# Table of minimum optical phonon frequency, formation energy, volume per atom and density: crystals of space group Pmmn

This table holds calculated minimum optical phonon frequency, formation energy, volume per atom and density for 7 crystals of space group Pmmn. The method was r2SCAN, and the program was VASP 6.6.1.

```
crystal  min. optical phonon at Γ (cm⁻¹)  formation energy (eV/atom)  volume per atom (Å³)  density (g/cm³)
NiSi                                 181                       −0.42                 11.32              6.4
CaMgO2                                83                       −3.04                 11.61              3.4
RuB2                                 138                       −0.31                  8.98              7.6
MgCdO2                                97                       −2.08                 11.31              6.2
Ag3Sn                                 62                        0.02                 18.85              9.7
SnPbTeS                              −60                       −0.43                 29.50              6.8
AlNi                                  75                       −0.63                 11.86              6.0
```

Where the minimum optical phonon frequency is higher, the volume per atom is mostly smaller. NiSi and RuB2 go against this tendency. The minimum optical phonon frequency of NiSi is 181 cm⁻¹ and that of RuB2 is 138 cm⁻¹, but the volume per atom of NiSi, 11.32 Å³, is larger than that of RuB2, 8.98 Å³. Minimum optical phonon frequency ranges from −60 cm⁻¹ for SnPbTeS to 181 cm⁻¹ for NiSi. The table lists some phonon frequencies as negative. These are imaginary frequencies and show that this form of the structure is not stable.